The table lists mean nearest-neighbour distance, minimum optical phonon frequency and lattice parameter c for 11 crystals of the NiAs type, calculated with PET-OMat-S in UPET 0.3.1.

```
crystal,mean nearest-neighbour distance (Å),min. optical phonon at Γ (cm⁻¹),c (Å)
NbCu,2.480,134.02,4.68
AuPb,2.983,32.40,5.89
TiSb,2.823,137.39,6.06
CuS,2.454,97.43,5.32
CoTe,2.613,94.37,5.33
CoS,2.325,79.99,5.18
NiS,2.375,99.97,5.18
CdSe,2.887,53.38,6.69
GaAs,2.704,80.79,6.60
CoSe,2.461,84.36,5.19
MoP,2.463,164.42,6.46
```

A larger mean nearest-neighbour distance mostly goes with a larger lattice parameter c. An exception: NbCu has the larger mean nearest-neighbour distance (2.480 Å against 2.454 Å for CuS) but a smaller lattice parameter c (4.68 Å against 5.32 Å).

In a further exception, the mean nearest-neighbour distance of AuPb is larger than that of GaAs, 2.983 Å against 2.704 Å, while its lattice parameter c is smaller, 5.89 Å against 6.60 Å. Of all entries, AuPb has the largest mean nearest-neighbour distance, at 2.983 Å, and CoS the smallest, at 2.325 Å.